The table lists bulk modulus and effective hole mass for 14 crystals of three elements, calculated with PBE+D3(BJ) in VASP.

| crystal | structure | bulk modulus (GPa) | hole mass (mₑ) |
|---|---|---|---|
| ScAgI4 | P2/m | 16.8 | 0.6 |
| Ga2SeS | R3m | 32.7 | 0.3 |
| Ga2TeSe | R3m | 29.4 | 0.2 |
| In2SeS | P3m1 | 28.0 | 0.2 |
| W2SeS3 | P3m1 | 64.0 | 0.7 |
| LaYI6 | R3 | 10.4 | 0.8 |
| Al2PBr | R3m | 26.3 | 0.4 |
| TiAsCl | P3m1 | 35.3 | 1.6 |
| MoTeS | R3m | 59.7 | 0.9 |
| Cd2BrCl3 | P3m1 | 21.1 | 1.1 |
| TiSnS4 | P3m1 | 39.6 | 0.8 |
| Al2SeS | P3m1 | 32.6 | 0.5 |
| Hf2SeS3 | P3m1 | 39.4 | 0.3 |
| Hf3SeS5 | P3m1 | 39.7 | 0.3 |

Crystals that contain selenium (7 in the table) average 0.4 mₑ in effective hole mass, while the others average 0.9 mₑ. Here the bulk modulus gives no clear indication of the effective hole mass.